Using SevenNet with SevenNet-l3i5+D3(BJ), the bulk modulus, elastic constant C33 and elastic constant C13 of 15 crystals that contain magnesium were calculated, and they are listed in the following table.

```
crystal        structure  bulk modulus (GPa)  C33 (GPa)  C13 (GPa)
Mg3Zn2O5            R-3m                 161        293       95.6
Mg4Ti2SiGeO12         R3                 181        276       95.4
Mg2HfTiO6             R3                 157        228       85.8
MgZn5O6               R3                 133        186      100.6
MgHf2CdO6             R3                 145        180       84.4
Li2MgSb2O7        I4/mmm                 111        111       58.0
MgZnSe2             P3m1                  54         95       38.2
Mg3As2             P-3m1                  60         78       38.3
MgHgSe2           P6_3mc                  45         73       30.6
MgCdS2             I-42d                  58         70       51.9
Mg2CdHg2S5         I-4m2                  56         63       50.1
CaMg2Sb2           P-3m1                  44         63       28.1
Mg2PBr               R3m                  44         61       22.8
CaMg2Bi2           P-3m1                  40         59       27.8
Mg2SbI               R3m                  29         47       16.4
```

The highest elastic constant C13 belongs to MgZn5O6, at 100.6 GPa, while Mg2SbI has the lowest, at 16.4 GPa. The bulk modulus and the elastic constant C13 tend to rise together: a higher bulk modulus usually goes with a higher elastic constant C13. Mg4Ti2SiGeO12 goes against this tendency: its bulk modulus is higher than that of MgZn5O6 (181 GPa against 133 GPa), yet its elastic constant C13 is lower (95.4 GPa against 100.6 GPa). Grouping the crystals shows that the 6 which contain oxygen reach a mean elastic constant C13 of 86.6 GPa, against 33.8 GPa for the others.